Calculated transverse speed of sound and volume per atom of crystals that contain tellurium

We calculate the transverse speed of sound and volume per atom of 15 crystals that contain tellurium with PET-MAD-S 1.6, using UPET, and collect the values in the table below. The formula fixes the mean atomic mass, so this column does not depend on the calculations.

| crystal | structure | transverse speed of sound (km/s) | mean atomic mass (u) | volume per atom (Å³) |
|---|---|---|---|---|
| MgTe | wurtzite | 1.90 | 75.95 | 33.8 |
| NaLaTeSe | R3m | 2.03 | 92.12 | 31.2 |
| Ge2PbTe3 | P-3m1 | 2.04 | 122.54 | 29.4 |
| CdCu2SnTe4 | Aem2 | 1.60 | 108.58 | 30.5 |
| GaInTeS2 | Cc | 1.91 | 75.25 | 28.8 |
| GaAgTe2 | I-42d | 1.69 | 108.20 | 30.8 |
| AlGaCu2Te4 | Pc | 2.05 | 91.77 | 27.4 |
| Zn4TeSe2S | Pm | 2.37 | 72.39 | 23.3 |
| Zn3Cd5Te2Se2S4 | Cm | 1.92 | 81.22 | 26.1 |
| HgTe | wurtzite | 1.35 | 164.09 | 35.6 |
| Re3WTe4S4 | R3m | 1.99 | 115.09 | 21.5 |
| Zn8Te3Se3S2 | Pm | 2.30 | 75.43 | 24.0 |
| Cd4HgTe4Se | P1 | 1.46 | 123.96 | 34.0 |
| GaCuTe2 | R3m | 1.97 | 97.12 | 27.6 |
| LiSbTe2 | R-3m | 1.88 | 95.97 | 28.3 |

Zn4TeSe2S has the highest transverse speed of sound in the table, 2.37 km/s, and HgTe has the lowest, 1.35 km/s. In most cases, a crystal with a larger volume per atom has a lower transverse speed of sound. Compared with LiSbTe2, NaLaTeSe has a larger volume per atom, 31.2 Å³ against 28.3 Å³, but a transverse speed of sound that is higher, 2.03 km/s against 1.88 km/s. Likewise, Ge2PbTe3 has a larger volume per atom than Zn3Cd5Te2Se2S4 (29.4 Å³ versus 26.1 Å³) and still has a transverse speed of sound that is higher, with 2.04 km/s against 1.92 km/s. For the crystals that contain zinc, 3 in number, the mean transverse speed of sound is 2.20 km/s, while the remaining crystals average 1.82 km/s.